**Change in volume per atom and distance to the site's neighbours for a set of point defects in crystals that contain indium**

Listed here are 10 point defects in crystals that contain indium together with their change in volume per atom and distance to the site's neighbours. The calculations used GFN1-xTB as implemented in tblite.

```
crystal,crystal structure,defect,change in volume (%),mean distance to neighbours (Å)
In4As3P,R3m,"C-doped, cell of 32 atoms",-3.616,2.280
InP,zinc blende,"Re-doped, cell of 32 atoms",-0.856,2.341
GaIn2P3,P3m1,"Ge-doped, +0.5% biaxial strain in the (0001) plane, cell of 24 atoms",-0.759,2.371
In4SbAs3,P-43m,"Se-doped, cell of 32 atoms",-0.693,2.678
In2AsP,P3m1,"Sn-doped, cell of 36 atoms",-0.571,2.605
AlInAsP,R3m,12.5% Sn,-0.257,2.614
Ga3InAs4,P3m1,"P-doped, cell of 48 atoms",-0.243,2.450
Ga2InP3,Cm,"11.1% Mg, −3.6% biaxial strain in the (11-20) plane",-0.166,2.402
AlIn4P5,R3m,"As-doped, cell of 30 atoms",0.187,2.630
AlGaInAs3,P3m1,"Pb-doped, cell of 24 atoms",1.523,2.755
```

Crystals with a larger distance to the site's neighbours mostly have a larger change in volume per atom as well. Se-doped In4SbAs3 and Ga2InP3 with 11.1% Mg go against this: Se-doped In4SbAs3 has the larger distance to the site's neighbours of the two (2.678 Å against 2.402 Å), yet its change in volume per atom is smaller, -0.693 % against -0.166 %. Averaged over the 3 crystals that contain aluminium, the change in volume per atom is 0.484 %. The remaining crystals average -0.986 %.